I ran PBEsol calculations in SIESTA 5.4.2 for 15 films that contain vanadium, and the table gives their net spin moment per atom and work function.

```
crystal         crystal structure                     film  net moment per atom (μB)  work function (eV)
VMo2Si5Ge(010)                 Cm                    9.0 Å                      0.05                 4.1
VFe(110)                CsCl type                    8.0 Å                      0.07                 4.3
V2Te2S(11-20)               P-6m2                    7.5 Å                      0.10                 4.9
VO2(001)                 P4_2/mnm                    4.2 Å                      0.11                 4.6
NbVSe4(001)                P2_1/c                   11.5 Å                      0.15                 5.0
TaVN2(11-20)                P-6m2                    8.5 Å                      0.15                 3.8
CaVO3(100)                      –    8 Å, O at the surface                      0.15                 3.6
TiVO4(100)                P-42_1m                    6.8 Å                      0.16                 5.3
VGeO4(100)                   Cmmm                    6.3 Å                      0.17                 6.0
HfVO4(010)                      –   13 Å, O at the surface                      0.17                 5.0
HfVSe4(001)                P2_1/c                   11.9 Å                      0.17                 5.0
VSi2(0001)                      –    8 Å, V at the surface                      0.21                 4.1
V3CuRu2(110)                    –  13 Å, Cu at the surface                      0.30                 4.2
TaVO4(010)                   Cmmm                    6.7 Å                      0.33                 4.4
Ta5V3Pd(100)                    –   10 Å, V at the surface                      0.46                 3.1
```

In this set, VGeO4(100) has the largest work function and Ta5V3Pd(100) the smallest work function, with values of 6.0 eV and 3.1 eV. In this table, the net spin moment per atom and the work function show no clear relation. Averaged over the 3 crystals that contain tantalum, the work function is 3.8 eV. For the rest it is 4.7 eV.